Exercise: change in volume per atom and distance to the site's neighbours across point defects in crystals that contain silicon

The table below lists the calculated change in volume per atom and distance to the site's neighbours of 9 point defects in crystals that contain silicon, obtained with PET-MAD-S 1.6 in UPET.

| crystal | crystal structure | defect | change in volume (%) | mean distance to neighbours (Å) |
|---|---|---|---|---|
| SiSn | P3m1 | 5.56% Mg | 1.287 | 2.681 |
| AlCo2Si2 | P-3m1 | Ge-doped, cell of 45 atoms | 0.478 | 2.579 |
| PtSi | Pnma | 6.25% Ag | 0.587 | 2.717 |
| SiC | P6_3mc | 5.56% N | -0.597 | 1.902 |
| Si2Ge | P3m1 | As-doped, cell of 48 atoms | 0.374 | 2.471 |
| Si3Sn5 | Cm | 10% C | -9.429 | 2.295 |
| Si | diamond | 1.85% P | -0.409 | 2.353 |
| Si3Ge4 | R3m | Ga-doped, cell of 42 atoms | 0.115 | 2.410 |
| Si5Sn3 | P3m1 | 20% Al | 3.288 | 2.537 |

- At the top of the range stands PtSi with 6.25% Ag, with a distance to the site's neighbours of 2.717 Å. At the bottom stands SiC with 5.56% N, with 1.902 Å.
- As a rule, though not without exceptions, a larger distance to the site's neighbours goes together with a larger change in volume per atom in this table.
- Compare PtSi with 6.25% Ag with Si5Sn3 with 20% Al. With 2.717 Å against 2.537 Å, PtSi with 6.25% Ag has the larger distance to the site's neighbours, and still its change in volume per atom is smaller: 0.587 % against 3.288 %.